The table lists the outward shift of the neighbours, maximum shift of a host atom and defect formation energy of 9 titanium vacancies, calculated with PET-OMat-S+D3(BJ) in UPET.

| crystal | crystal structure | defect | mean outward shift of neighbours (Å) | max. shift of a host atom (Å) | defect formation energy (eV) |
|---|---|---|---|---|---|
| Li5TiP3 | C2/c | Ti vacancy, cell of 35 atoms | 0.35 | 0.558 | 6.214 |
| ZrTiS4 | P-3m1 | Ti vacancy, cell of 23 atoms | -0.02 | 0.086 | 7.628 |
| Ti2BrN2Cl | R3m | Ti vacancy (site 2 of 2), cell of 23 atoms | 0.10 | 0.125 | 9.971 |
| HfTi3O8 | P2 | Ti vacancy (site 1 of 3), cell of 23 atoms | 0.17 | 0.367 | 15.255 |
| TiO2 | Pbcn | Ti vacancy, cell of 23 atoms | 0.14 | 0.281 | 15.071 |
| TiS2 | Fd-3m | Ti vacancy, cell of 23 atoms | 0.00 | 0.120 | 3.118 |
| TiSiC2 | R3m | Ti vacancy, cell of 27 atoms | 0.07 | 0.328 | 7.019 |
| SrTiO3 | I4/mcm | Ti vacancy, cell of 29 atoms | 0.05 | 0.190 | 14.899 |
| SrLiTiH6 | F-43m | Ti vacancy, cell of 35 atoms | 0.22 | 0.549 | 4.668 |

The outward shift of the neighbours is largest for the Ti vacancy in Li5TiP3, at 0.35 Å, and smallest for the Ti vacancy in ZrTiS4, at -0.02 Å. The table shows a tendency for the maximum shift of a host atom to rise with the outward shift of the neighbours. Although the Ti vacancy in Ti2BrN2Cl has a larger outward shift of the neighbours than the Ti vacancy in TiSiC2 (0.10 Å and 0.07 Å), its maximum shift of a host atom of 0.125 Å is smaller than the 0.328 Å of the Ti vacancy in TiSiC2.

The defects considered are neutral. Their energies are given with respect to exchange of atoms with the pure elements.